We calculated the band gap and formation energy of 12 crystals that contain tellurium. The method was HSE06. The program was the unnamed code. The results are collected in the table below.

```
crystal            band gap (eV)  formation energy (eV/atom)
Mg2Cd3Te3Se2 (Cm)           1.90                       -0.88
BeCd4Te4Se (R3m)            1.39                       -0.55
HfTe (WC type)              0.00                       -0.83
Zn4CdTeSe4 (R3m)            0.66                       -0.76
ZnBeTe2 (I-42d)             2.77                       -0.55
GaAgTe2 (I-42d)             1.19                       -0.40
Ga2GeTe (I-42d)             0.95                       -0.25
Cd5Te2Se3 (R3m)             0.99                       -0.68
Al2Ag2TeSe3 (C2)            2.17                       -0.69
Zn5Te2Se3 (R3m)             1.47                       -0.74
GaCuTeS (Cc)                1.64                       -0.54
Pb2TeSe (Pmmm)              0.75                       -0.52
```

Sorting the crystals by band gap does not sort them by formation energy. No clear link between the two appears here. The formation energy is highest for Ga2GeTe. Its value is -0.25 eV/atom. The formation energy is lowest for Mg2Cd3Te3Se2. Its value is -0.88 eV/atom. Some crystals contain gallium. There are 3 of them. On average, their formation energy is -0.40 eV/atom. For the others, the average is -0.69 eV/atom.